Table of crystals of space group P-3m1 with maximum atomic spin moments

We calculated the maximum atomic spin moments of 7 crystals of space group P-3m1. The method was HSE06. The calculations ran in VASP. Before these calculations, all structures were relaxed with PBEsol. Note the difference between the columns. The mean atomic mass follows from the formula, not from the calculations.

```
crystal    mean atomic mass (u)  max. spin moment of an atom (μB)
GdLuO3                       76                              6.84
Dy2CF2                       75                              4.91
Pr2SO2                       69                              1.89
TiCrSe2                      64                              3.84
CaMn2P2                      42                              3.09
Ti4NbCrN6                    35                              2.63
LaTiAl2O6                    34                              0.91
```

No crystal in the table has a maximum atomic spin moment above that of GdLuO3, which is 6.84 μB. No crystal has one below that of LaTiAl2O6, which is 0.91 μB. The mean atomic mass and the maximum atomic spin moment tend to rise together. There may be exceptions. The tendency does not hold for Pr2SO2 and CaMn2P2. The mean atomic mass of Pr2SO2 is 69 u, that of CaMn2P2 is 42 u. The maximum atomic spin moment of Pr2SO2 is 1.89 μB, that of CaMn2P2 is 3.09 μB, so it is smaller for Pr2SO2. The mean maximum atomic spin moment is 2.46 μB for the 3 crystals that contain titanium. It is 4.18 μB for the others.